### Crystals that contain cadmium compared by bulk modulus, mean nearest-neighbour distance and shear modulus

Using SevenNet, the bulk modulus, mean nearest-neighbour distance and shear modulus of 14 crystals that contain cadmium were calculated with SevenNet-l3i5. The results are set out in the table below. Not every crystal considered here is necessarily one that can be made. Calculations of this type do not decide the question, and some of the crystals exist only on paper.

```
crystal             bulk modulus (GPa)  mean nearest-neighbour distance (Å)  shear modulus (GPa)
MgSc6CdC2 (Fm-3m)                91.48                                2.478                44.31
MgZnCd4N4 (P4/nmm)               84.02                                2.111                24.93
BaSr2CdFe2O6 (Cm)                80.79                                2.196                42.10
Mg2ZnCd3O6 (P2/m)               112.58                                2.121                42.54
ZnCd3F8 (Cmmm)                   81.54                                2.147                23.81
HfTiCd2O6 (R3)                  155.23                                2.038                63.74
Cd2SeS (P4/mmm)                  67.39                                2.814                28.19
Cd3Ni4Si3 (Pm)                   99.95                                2.414                36.43
Al4CdCuO8 (F-43m)               176.49                                1.954                56.21
CdSn4Se5 (I4/m)                  48.58                                2.915                20.68
Sr2Cd5Ni5 (P-6m2)                62.49                                2.692                21.69
CdPtPb (P-43m)                   68.05                                2.880                14.64
MnCdS2 (Pmn2_1)                  57.63                                2.451                12.41
Cd3CuSn2O8 (Pm)                 116.25                                2.135                36.22
```

- The shear modulus ranges from 12.41 GPa for MnCdS2 to 63.74 GPa for HfTiCd2O6.
- There is a tendency for shear modulus and bulk modulus to go together: a higher shear modulus generally comes with a higher bulk modulus.
- An exception is MgSc6CdC2: its shear modulus is higher than that of Cd3CuSn2O8 (44.31 GPa against 36.22 GPa), yet its bulk modulus is lower (91.48 GPa against 116.25 GPa).
- The 5 crystals that contain oxygen have a mean shear modulus of 48.16 GPa, the others one of 25.23 GPa.